## Lanthanum-doped crystals: change in volume per atom and distance to the site's neighbours

The following table collects the calculated change in volume per atom and distance to the site's neighbours of 10 lanthanum-doped crystals. The calculations were carried out in UPET at the PET-OMat-S level.

| crystal | crystal structure | defect | change in volume (%) | mean distance to neighbours (Å) |
|---|---|---|---|---|
| TiN | rock salt | La-doped, cell of 54 atoms | 3.2 | 2.3437 |
| VO2 | P4_2/mnm | La-doped, cell of 24 atoms | 13.7 | 2.3477 |
| MoN | P6_3/mmc | La-doped, cell of 32 atoms | 3.8 | 2.4085 |
| LuVO4 | I4_1/a | La-doped, cell of 24 atoms | 4.6 | 2.4680 |
| CeO2 | fluorite | La-doped, cell of 24 atoms | 2.1 | 2.4733 |
| CaHf2PbO6 | Imm2 | La-doped, cell of 40 atoms | 0.8 | 2.4904 |
| ThGeO4 | I4_1/amd | La-doped, cell of 36 atoms | 1.0 | 2.4992 |
| Sr3HfTi2O9 | P4/mmm | La-doped, cell of 30 atoms | 0.2 | 2.7816 |
| ThSc3As4 | Pm-3m | La-doped, cell of 32 atoms | 0.3 | 2.8593 |
| GdCo5 | P6/mmm | La-doped, cell of 36 atoms | 0.7 | 3.1027 |

The distance to the site's neighbours and the change in volume per atom tend to move in opposite directions across the table. Of La-doped LuVO4 and La-doped TiN, it is La-doped LuVO4 that has the larger distance to the site's neighbours (2.4680 Å, against 2.3437 Å for La-doped TiN). Its change in volume per atom, however, is larger: 4.6 % against 3.2 %.